**Table of Debye temperature and longitudinal speed of sound for crystals of three elements**

The table lists Debye temperature and longitudinal speed of sound for 8 crystals of three elements. All values are calculated with rev-vdW-DF2 in CP2K.

| crystal | elastic Debye temperature (K) | longitudinal speed of sound (km/s) |
|---|---|---|
| Pb2TeSe (P4/mmm) | 184.3 | 3.122 |
| Pb4Te3S (Pm-3m) | 185.1 | 3.154 |
| Sn2TeS (P4/mmm) | 234.8 | 3.805 |
| Cd2TeS (P4/mmm) | 236.8 | 3.872 |
| ScAuSn (half-Heusler) | 267.7 | 4.189 |
| RuSbAs (Pmn2_1) | 394.1 | 5.411 |
| SrHfO3 (cubic perovskite) | 517.1 | 6.420 |
| HfTaC2 (P4/mmm) | 581.7 | 6.544 |

Ranking by longitudinal speed of sound gives exactly the same order as ranking by Debye temperature. 4 crystals contain tellurium. Their mean longitudinal speed of sound is 3.488 km/s, that of the others 5.641 km/s. Of all entries, HfTaC2 has the highest longitudinal speed of sound and Pb2TeSe the lowest longitudinal speed of sound, with 6.544 km/s and 3.122 km/s.